## Calculated gap between filled and empty levels, distance to the site's neighbours and change in volume per atom for tantalum-doped crystals that contain oxygen

Values of gap between filled and empty levels, distance to the site's neighbours and change in volume per atom for 10 tantalum-doped crystals that contain oxygen are given below. They were computed with the unnamed plane-wave code using r2SCAN.

<table>
<tr><th>crystal</th><th>crystal structure</th><th>defect</th><th>gap between filled and empty levels (eV)</th><th>mean distance to neighbours (Å)</th><th>change in volume (%)</th></tr>
<tr><td>Ba3Nb2O8</td><td>R-3m</td><td>Ta-doped, cell of 26 atoms</td><td>5.264</td><td>1.850</td><td>0.1</td></tr>
<tr><td>WPb2O5</td><td>C2/m</td><td>Ta-doped, cell of 32 atoms</td><td>0.000</td><td>1.855</td><td>−2.9</td></tr>
<tr><td>GeO2</td><td>P4_2/mnm</td><td>Ta-doped, cell of 48 atoms</td><td>0.000</td><td>1.983</td><td>2.5</td></tr>
<tr><td>Zr3HfO8</td><td>Pmm2</td><td>Ta-doped, cell of 24 atoms</td><td>0.159</td><td>1.994</td><td>−0.3</td></tr>
<tr><td>NbGaO4</td><td>P2/c</td><td>Ta-doped, cell of 48 atoms</td><td>3.619</td><td>1.997</td><td>0.0</td></tr>
<tr><td>LiNbO3</td><td>R-3</td><td>Ta-doped, cell of 40 atoms</td><td>4.438</td><td>2.002</td><td>0.0</td></tr>
<tr><td>MgCdSn2O6</td><td>R3</td><td>Ta-doped, cell of 40 atoms</td><td>0.000</td><td>2.012</td><td>0.7</td></tr>
<tr><td>Ba2ZrO4</td><td>I4/mmm</td><td>Ta-doped, cell of 35 atoms</td><td>0.000</td><td>2.021</td><td>−0.9</td></tr>
<tr><td>Mg3Nb6O11</td><td>P-3m1</td><td>Ta-doped, cell of 40 atoms</td><td>0.446</td><td>2.113</td><td>0.0</td></tr>
<tr><td>Y2O3</td><td>C2/m</td><td>Ta-doped, cell of 45 atoms</td><td>0.670</td><td>2.300</td><td>−0.9</td></tr>
</table>

For the 4 entries that contain niobium, the mean gap between filled and empty levels is 3.442 eV. It is 0.138 eV for all other entries. In this table, change in volume per atom does not follow gap between filled and empty levels in any clear way.